### Results for films with (11-20) faces: density of states near the Fermi level and work function

The values in this table come from PBEsol calculations in VASP and cover the density of states near the Fermi level and work function of 9 films with (11-20) faces.

| crystal | crystal structure | film | DOS within 0.2 eV of the Fermi level (states/eV per atom) | work function (eV) |
|---|---|---|---|---|
| NiAu3Pd2(11-20) | – | 8 Å, Ni at the surface | 0.862 | 4.94 |
| NiPtTe2(11-20) | R3m | 5.8 Å | 0.680 | 4.80 |
| AgAu(11-20) | WC type | 8.6 Å | 0.368 | 4.68 |
| ZrTa2Si3C6(11-20) | – | 10 Å, Zr at the surface | 0.318 | 3.07 |
| MoC(11-20) | WC type | 8.7 Å | 0.457 | 4.33 |
| Ti4C3N(11-20) | R-3m | 7.6 Å | 0.337 | 3.91 |
| Al3NiPt(11-20) | P3m1 | 4.1 Å | 0.663 | 4.76 |
| TaNbCN(11-20) | P3m1 | 4.5 Å | 0.667 | 4.09 |
| NbMoAs2(11-20) | P-6m2 | 4.8 Å | 0.700 | 4.34 |

- Ranking the crystals by density of states near the Fermi level and by work function gives broadly similar orders, with a higher density of states near the Fermi level usually meaning a larger work function.
- Counter to this tendency, the work function of TaNbCN(11-20) (4.09 eV) is smaller than that of AgAu(11-20) (4.68 eV), even though the density of states near the Fermi level of TaNbCN(11-20) is higher (0.667 states/eV per atom vs 0.368 states/eV per atom).
- Likewise, NbMoAs2(11-20) reaches a higher density of states near the Fermi level than Al3NiPt(11-20), 0.700 states/eV per atom compared with 0.663 states/eV per atom, while its work function is smaller, with 4.34 eV for NbMoAs2(11-20) and 4.76 eV for Al3NiPt(11-20).
- ZrTa2Si3C6(11-20) marks the lower end of the work function values with 3.07 eV, and NiAu3Pd2(11-20) the upper end with 4.94 eV.